Density and mean nearest-neighbour distance in a set of crystals that contain iridium

The table below lists density and mean nearest-neighbour distance for 10 crystals that contain iridium, calculated with PET-OMAD-S in UPET 0.3.1. The mean atomic masses were worked out from the formulas alone.

```
crystal               density (g/cm³)  mean atomic mass (u)  mean nearest-neighbour distance (Å)
PtIr3 (Cmmm)                    22.49                192.94                                2.719
TaIr5 (C2/m)                    21.78                190.34                                2.712
IrRu (P-6m2)                    17.82                146.64                                2.647
Ir5B4 (P6_3/mmc)                16.89                111.59                                2.132
PtIrSiGe (Pmc2_1)               13.42                122.00                                2.424
Mn6PdIr (P-6m2)                 11.52                 78.53                                2.406
TiIr3O8 (C2/m)                   9.88                 62.71                                1.956
Al7Pt4Ir (P2/m)                  9.49                 96.78                                2.483
VIrO4 (Cmmm)                     8.42                 51.19                                1.913
Al2Ir (antifluorite)             8.14                 82.06                                2.535
```

The largest mean nearest-neighbour distance in the table belongs to PtIr3 (2.719 Å), the smallest to VIrO4 (1.913 Å). Broadly, a higher mean atomic mass comes with a larger mean nearest-neighbour distance in this table, although the pattern is not strict. The tendency does not hold for Ir5B4 and Al2Ir. Although Ir5B4 has the higher mean atomic mass, 111.59 u compared with 82.06 u, its mean nearest-neighbour distance of 2.132 Å is smaller than the 2.535 Å of Al2Ir.